### Crystals of two elements: band gaps

This table gives the band gaps of 8 crystals of two elements. The figures were calculated, using GLLB-SC within GPAW 26.7.0. The geometries used here come from an earlier relaxation with HSE06. The mean atomic mass in the table is not a calculated result. It follows directly from the chemical formula.

```
crystal    structure  mean atomic mass (u)  band gap (eV)
ZrO2        I4_1/amd                    41            7.1
MgC2        P4_2/mnm                    16            4.5
In2O3           R-3c                    56            3.0
HgSe          P3_221                   140            2.4
WO3           P6/mmm                    58            2.2
WO3           P4/nmm                    58            2.2
Ga2Te5          I4/m                   111            1.7
CdTe     zinc blende                   120            1.3
```

As a general trend, a crystal with a larger band gap tends to have a lower mean atomic mass. The trend does not hold for HgSe and Ga2Te5. Although the band gap of HgSe is larger (2.4 eV against 1.7 eV), its mean atomic mass of 140 u is higher than the 111 u of Ga2Te5. The largest band gap in the table belongs to ZrO2, at 7.1 eV, and the smallest to CdTe, at 1.3 eV.